# Computed elastic constant C11 and density for crystals that contain niobium

Calculated elastic constant C11 and density for 12 crystals that contain niobium follow. Method: PBEsol, program: VASP.

| crystal | structure | C11 (GPa) | density (g/cm³) |
|---|---|---|---|
| ZrNbSi2 | R-3m | 218 | 5.629 |
| NbTlPt | half-Heusler | 226 | 13.408 |
| TiNb3 | P4/mmm | 227 | 7.902 |
| NbRuSi | half-Heusler | 254 | 7.348 |
| YNbSN2 | P-6m2 | 256 | 5.530 |
| Nb4Al2CN | P-3m1 | 279 | 6.670 |
| NbP2 | I4/mmm | 335 | 6.141 |
| Zr2Nb2CN | P4mm | 336 | 7.396 |
| NbMo2 | CdI2 type | 386 | 9.879 |
| NbMo2 | P4/mmm | 438 | 9.871 |
| HfNbN2 | P4/mmm | 521 | 11.395 |
| TiNbN2 | P4/mmm | 531 | 7.042 |

Sorting by elastic constant C11 gives no recognisable pattern in density. The elastic constant C11 of HfNbN2 and TiNbN2 is almost equal, 521 GPa and 531 GPa. Their density differs clearly: 11.395 g/cm³ against 7.042 g/cm³.